For 9 sheets that contain tin we calculated the minimum direct gap, electron affinity and ionisation energy with rev-vdW-DF2 in Quantum ESPRESSO, and the table collects the results.

| crystal | form | minimum direct gap (eV) | electron affinity (eV) | ionisation energy (eV) |
|---|---|---|---|---|
| MoSnO5 | 2 layers | 2.71 | 6.1 | 8.4 |
| Sn2SeS3 | single layer | 0.98 | 5.5 | 6.4 |
| Sn3Se2S4 | 2 layers | 0.76 | 5.5 | 6.3 |
| GeSnSe2S2 | single layer | 0.30 | 5.8 | 6.0 |
| CdSnP2S6 | single layer | 2.11 | 4.0 | 5.9 |
| V2Sn3O8 | 3 layers | 2.07 | 3.7 | 5.8 |
| SnAsSe3 | 2 layers | 0.58 | 4.9 | 5.4 |
| SnBiSbTe4 | 2 layers | 0.45 | 4.6 | 5.0 |
| SnSb2Te4 | parallel, Te over Sb | 0.44 | 4.4 | 4.9 |

The electron affinity is largest for MoSnO5 (6.1 eV) and smallest for V2Sn3O8 (3.7 eV). If you sort by ionisation energy, the electron affinity tends to climb along with it. It is a tendency, not a strict rule. One pair that breaks the pattern is CdSnP2S6 and SnAsSe3. The ionisation energy of CdSnP2S6 is 5.9 eV and that of SnAsSe3 is 5.4 eV, yet the electron affinity of CdSnP2S6, 4.0 eV, is smaller than the 4.9 eV of SnAsSe3. A quick split helps here: the 4 crystals that contain selenium come to 5.4 eV in mean electron affinity, the others to 4.6 eV.